### Net spin moment per atom and band gap of crystals that contain copper from calculation

For 11 crystals that contain copper, the net spin moment per atom and band gap given in the table were obtained from r2SCAN+D3(BJ) calculations performed with GPAW. Unlike the other columns, the mean atomic mass was obtained from the formula rather than from the calculations.

```
crystal,structure,net moment per atom (μB),band gap (eV),mean atomic mass (u)
CuSiH12N2O6,P-1,0.045,1.6,10.4
CuGeH12N2O6,P-1,0.045,1.6,12.4
CuSnH12N2O6,P-1,0.045,1.7,14.5
CuPbH12N2O6,P-1,0.045,1.5,18.5
CuH4Cl2O2,Pmna,0.111,1.4,18.9
CuSiO3,Pmma,0.200,1.3,27.9
CuGeO3,Pmma,0.200,0.9,36.8
CuAs2O4,P4_2/mbc,0.143,1.6,39.6
CuCl2,C2/m,0.333,0.7,44.8
CuCl2,CdI2 type,0.333,0.0,44.8
CuSnO3,Pmma,0.200,0.0,46.1
```

In the series CuSiH12N2O6 1.6 eV, CuGeH12N2O6 1.6 eV, CuSnH12N2O6 1.7 eV, CuPbH12N2O6 1.5 eV, in which a single element is replaced by the next one down its group, the band gap does not change monotonically. In general, a larger band gap goes along with a smaller net spin moment per atom in this set. For CuAs2O4 and CuPbH12N2O6 the tendency does not hold. With 1.6 eV, the band gap of CuAs2O4 is larger than the 1.5 eV of CuPbH12N2O6, yet its net spin moment per atom, 0.143 μB, is larger than 0.045 μB. For the 5 crystals that contain hydrogen, the mean band gap amounts to 1.6 eV, whereas the other crystals have a mean of 0.8 eV.